The following 6 crystals of three elements are listed with their volume per atom and effective electron mass, as calculated with LDA in the program Quantum ESPRESSO 7.5.

| crystal | structure | volume per atom (Å³) | electron mass (mₑ) |
|---|---|---|---|
| HfSi5C6 | P3m1 | 10.9 | 0.93 |
| Ba2RuH6 | Fm-3m | 13.6 | 1.12 |
| PbZrO3 | cubic perovskite | 13.9 | 0.26 |
| CaSnO2 | P4mm | 16.5 | 0.35 |
| IrSbS | Pmn2_1 | 18.7 | 0.48 |
| InAlSb2 | P-4m2 | 30.8 | 0.04 |

The effective electron mass and the volume per atom broadly move in opposite directions: where the effective electron mass is larger, the volume per atom is mostly smaller. One counterexample is IrSbS, whose effective electron mass of 0.48 mₑ is larger than that of PbZrO3 (0.26 mₑ), although its volume per atom, 18.7 Å³, is larger than the 13.9 Å³ of PbZrO3. The largest volume per atom in the table belongs to InAlSb2 (30.8 Å³), the smallest to HfSi5C6 (10.9 Å³).